This table gives calculated values of the band gap, mean nearest-neighbour distance and density for 18 crystals that contain selenium, with every calculation done in VASP 6.6.1 at the revTPSS level.

```
crystal           band gap (eV)  mean nearest-neighbour distance (Å)  density (g/cm³)
K2CdSe2O6 (R-3m)           3.98                                1.981              4.1
RuSe2 (rutile)             0.00                                2.436              7.1
PdSe2 (Pa-3)               0.00                                2.493              7.4
Cd2SeS (P-4m2)             0.91                                2.591              5.1
Mg4TeSe3 (R3m)             1.81                                2.606              3.4
VTl3Se4 (I-43m)            1.61                                2.617              7.0
Zr2HfTiSe8 (R3m)           0.00                                2.642              6.8
Cd3TeSeS (Imm2)            0.68                                2.653              5.3
Mg2SeS (R-3m)              2.24                                2.656              3.5
MgHgTeSe (Pmm2)            0.60                                2.682              5.7
MgSe (NiAs type)           2.70                                2.744              4.2
LiSbSe2 (Pmmn)             0.28                                2.758              5.2
InTlSe2 (I4/mcm)           0.62                                2.833              7.1
HgPbTeSe (P3m1)            0.20                                2.842              6.9
SnSe (rock salt)           0.00                                2.995              6.1
Pb6Te2Se3S (Cm)            0.23                                3.003              8.0
SnPbSe2 (P4/mmm)           0.00                                3.041              7.1
Sr4SeS3 (Pm-3m)            2.45                                3.053              3.8
```

At 8.0 g/cm³, the density of Pb6Te2Se3S is the highest in the table, whereas Mg4TeSe3 has the lowest density, with 3.4 g/cm³. There is a tendency in the table for a higher density to go together with a smaller band gap, even if not every crystal fits it.

Not all crystals fit this pattern, as the case of VTl3Se4 and LiSbSe2 shows: the density of VTl3Se4 is higher (7.0 g/cm³ against 5.2 g/cm³), while its band gap is larger (1.61 eV against 0.28 eV). Among the 4 crystals that contain magnesium, the density averages 4.2 g/cm³, whereas the other crystals average 6.2 g/cm³. With a density of 7.1 g/cm³, RuSe2 is very close to VTl3Se4 at 7.0 g/cm³, yet the band gap of RuSe2 is 0.00 eV compared with 1.61 eV for VTl3Se4.